## Computed data for crystals of space group P4/mbm that contain silicon: lattice parameter c and mean nearest-neighbour distance

The table lists the calculated lattice parameter c and mean nearest-neighbour distance of 6 crystals of space group P4/mbm that contain silicon, obtained with SevenNet-0 in SevenNet 0.13.0. Mean atomic masses are taken from the formulas, not from the calculations.

```
crystal   mean atomic mass (u)  c (Å)  mean nearest-neighbour distance (Å)
Sc2AlSi2                  34.6   4.04                                2.565
Ti2VSi2                   40.6   3.47                                2.471
Hf3Si2                   118.3   3.68                                2.632
Ti2TaSi2                  66.6   3.44                                2.514
La3Si2                    94.6   4.48                                2.904
Ti2WSi2                   67.1   3.44                                2.508
```

In general, the mean nearest-neighbour distance is larger for crystals whose lattice parameter c is larger. Ti2VSi2 runs against this tendency: its lattice parameter c is larger than that of Ti2TaSi2 (3.47 Å vs. 3.44 Å), but its mean nearest-neighbour distance is smaller (2.471 Å vs. 2.514 Å). The mean nearest-neighbour distance is largest for La3Si2 (2.904 Å) and smallest for Ti2VSi2 (2.471 Å).